Density of states at the Fermi level, density and formation energy of crystals that contain lead

I ran r2SCAN calculations in the unnamed plane-wave code for 14 crystals that contain lead. The table gives the resulting density of states at the Fermi level, density and formation energy for each of them.

```
crystal             DOS at the Fermi level (states/eV per atom)  density (g/cm³)  formation energy (eV/atom)
HfNbPb2O6 (P4/mmm)                                        0.429             9.44                     −2.4266
Mg2Pb2As3P (R3m)                                          0.053             5.23                     −0.2331
RhPb (NiAs type)                                          0.338            12.49                     −0.1499
CuPb2H6 (I4/mmm)                                          0.132             8.16                      0.3926
Be2Pb2As3P (R3m)                                          0.087             6.20                     −0.0047
Ni6Pb2B (P-62m)                                           0.491            10.87                      0.0758
SnPb3 (C2/m)                                              0.491            10.15                      0.0583
Si3Ge5Pb2 (I-4m2)                                         0.023             5.73                      0.1782
In9Pb (C2)                                                0.418             7.64                     −0.0015
Sn9Pb (C2)                                                0.413             7.54                      0.1192
Sr2NbPbO6 (P4/mmm)                                        0.083             6.44                     −2.4911
HfRu2PbO6 (P4/mmm)                                        0.606             9.68                     −1.3317
ZnPb2H6 (I4/mmm)                                          0.113             7.76                      0.3774
Al7Pb (R-3m)                                              0.355             4.45                      0.1680
```

Crystals with a higher density of states at the Fermi level mostly have a higher density as well. Among the exceptions I count HfNbPb2O6 and RhPb. Here the crystal with the higher density of states at the Fermi level, HfNbPb2O6 (0.429 states/eV per atom against 0.338 states/eV per atom), has the lower density (9.44 g/cm³ against 12.49 g/cm³).